For 10 crystals of space group P-62m that contain lithium I calculated the density and mean nearest-neighbour distance with PBEsol, using VASP 6.6.1. The results are in the table below. The mean atomic mass is not a calculated result. It follows from the formula.

| crystal | density (g/cm³) | mean atomic mass (u) | mean nearest-neighbour distance (Å) |
|---|---|---|---|
| Li6CoPb2 | 5.285 | 57 | 2.736 |
| Li6CoBi2 | 5.156 | 58 | 2.743 |
| Li6CoSb2 | 3.654 | 38 | 2.726 |
| Na5LiSe6 | 3.378 | 50 | 2.705 |
| Li6CoAs2 | 3.222 | 28 | 2.634 |
| LiMg10Pb | 2.794 | 38 | 3.145 |
| Li18SbAs5 | 2.639 | 26 | 2.544 |
| K2LiF6 | 2.637 | 22 | 2.198 |
| CaLiP | 2.288 | 26 | 2.738 |
| NaLi5 | 0.701 | 10 | 3.133 |

Of all entries, Li6CoPb2 has the highest density, at 5.285 g/cm³, and NaLi5 has the lowest, at 0.701 g/cm³. As a rule, the higher the mean atomic mass, the higher the density, although the trend is not strict. Li6CoBi2 does not fit the trend. Compared with Li6CoPb2, its mean atomic mass is higher (58 u against 57 u), while its density is lower (5.156 g/cm³ against 5.285 g/cm³). I find a steady rise in density along Li6CoAs2 3.222 g/cm³, Li6CoSb2 3.654 g/cm³, Li6CoBi2 5.156 g/cm³, as one element moves down its group. The 4 crystals that contain cobalt have a mean density of 4.329 g/cm³. The others average 2.406 g/cm³.